Here 16 films that contain fluorine are set side by side by their mean nearest-neighbour distance and surface energy. Every value was computed with SevenNet-0 using SevenNet.

| crystal | crystal structure | film | mean nearest-neighbour distance (Å) | surface energy (J/m²) |
|---|---|---|---|---|
| Na3Ag2F5(010) | Immm | 7.3 Å | 2.3670 | 0.249 |
| ZnF2(001) | rutile | 7.8 Å | 1.9687 | 0.668 |
| PdF4(100) | I4_1md | 9.9 Å | 1.9265 | 0.298 |
| MgF2(001) | rutile | 7.7 Å | 1.9332 | 1.009 |
| SnF2(001) | P4_12_12 | 6.3 Å | 2.2052 | 0.297 |
| BaSrI2F2(010) | P2_1/m | 9.1 Å | 2.6827 | 0.236 |
| KAlF4(100) | I-4m2 | 7.3 Å | 1.8620 | 0.191 |
| NaBiF6(001) | Fm-3m | 13.0 Å | 2.0686 | 0.038 |
| AlFeF5(100) | Immm | 5.4 Å | 1.8297 | 0.643 |
| MgZnNF(11-20) | P-6m2 | 5.3 Å | 1.9521 | 0.757 |
| Ca2NF(11-20) | R-3m | 7.1 Å | 2.2785 | 0.921 |
| NaBiF4(11-20) | R-3m | 8.2 Å | 2.2549 | 0.246 |
| LiAlF4(110) | P-43m | 8.8 Å | 1.7312 | 0.267 |
| Li2AgF6(100) | P4_2/mnm | 7.1 Å | 1.9497 | 0.265 |
| BaF2(111) | fluorite | 7.2 Å | 2.6632 | 0.296 |
| CaClF(11-20) | P6_3/mmc | 7.8 Å | 2.4331 | 0.488 |

The largest mean nearest-neighbour distance in the table belongs to BaSrI2F2(010), at 2.6827 Å, while LiAlF4(110) sits at the other end with 1.7312 Å. The mean nearest-neighbour distance and the surface energy show no clear connection in this table. Close as PdF4(100) and MgZnNF(11-20) are in mean nearest-neighbour distance (1.9265 Å and 1.9521 Å), they stand well apart in surface energy: 0.298 J/m² for PdF4(100), 0.757 J/m² for MgZnNF(11-20).